Below you will find ionisation energy, electron affinity and band gap of 10 films with (010) faces. The numbers come from r2SCAN calculations run in VASP. The geometries were taken as relaxed with LDA, a different method from the one used for these results.

| crystal | crystal structure | film | ionisation energy (eV) | electron affinity (eV) | band gap (eV) |
|---|---|---|---|---|---|
| MgZn2S3(010) | – | 12 Å, S at the surface | 6.23 | 2.94 | 3.3 |
| GaAl3As4(010) | Cm | 4.0 Å | 5.92 | 3.65 | 2.3 |
| GeSnS2(010) | Cm | 7.7 Å | 4.75 | 3.80 | 0.9 |
| GaAlAs2(010) | Cm | 9.9 Å | 5.54 | 3.84 | 1.7 |
| Ge5Te4S(010) | Cm | 4.1 Å | 4.59 | 3.94 | 0.6 |
| AlGa4As5(010) | Cm | 8.0 Å | 5.29 | 4.02 | 1.3 |
| ZnCd2Hg3Te6(010) | Cm | 20.2 Å | 5.13 | 4.11 | 1.0 |
| TiO2(010) | Pnma | 9.2 Å | 7.66 | 4.13 | 3.5 |
| GaIn2AsP2(010) | Imm2 | 6.1 Å | 5.03 | 4.40 | 0.6 |
| V2O5(010) | Pmmn | 5.8 Å | 6.54 | 5.23 | 1.3 |

In most cases a larger band gap goes along with a higher ionisation energy. GaAl3As4(010) goes against this: its band gap is larger than that of V2O5(010) (2.3 eV against 1.3 eV), yet its ionisation energy is lower (5.92 eV against 6.54 eV).